# Calculated values of effective electron mass, band gap and effective hole mass for crystals that contain sulfur

We report the effective electron mass, band gap and effective hole mass of 6 crystals that contain sulfur. Each value was calculated with PBE+D3(BJ), as implemented in CP2K. The calculations start from structures previously relaxed with r2SCAN.

| crystal | structure | electron mass (mₑ) | band gap (eV) | hole mass (mₑ) |
|---|---|---|---|---|
| Zn2CdHg2S5 | Imm2 | 0.09 | 0.597 | 0.233 |
| MgCd2S3 | Imm2 | 0.18 | 1.685 | 0.446 |
| Mg2Cd4Te5S | Cm | 0.10 | 0.925 | 0.242 |
| LiInS2 | I-42d | 0.30 | 2.212 | 0.582 |
| Mg3TeSeS | P3m1 | 0.22 | 1.535 | 0.505 |
| Cd3Se2S | R3 | 0.08 | 0.710 | 0.222 |

Sorted by effective electron mass, the crystals appear in exactly the same order as when sorted by effective hole mass. The effective electron mass spans from 0.08 mₑ for Cd3Se2S to 0.30 mₑ for LiInS2.

Compared with measurement, band gaps from PBE+D3(BJ) are usually too small.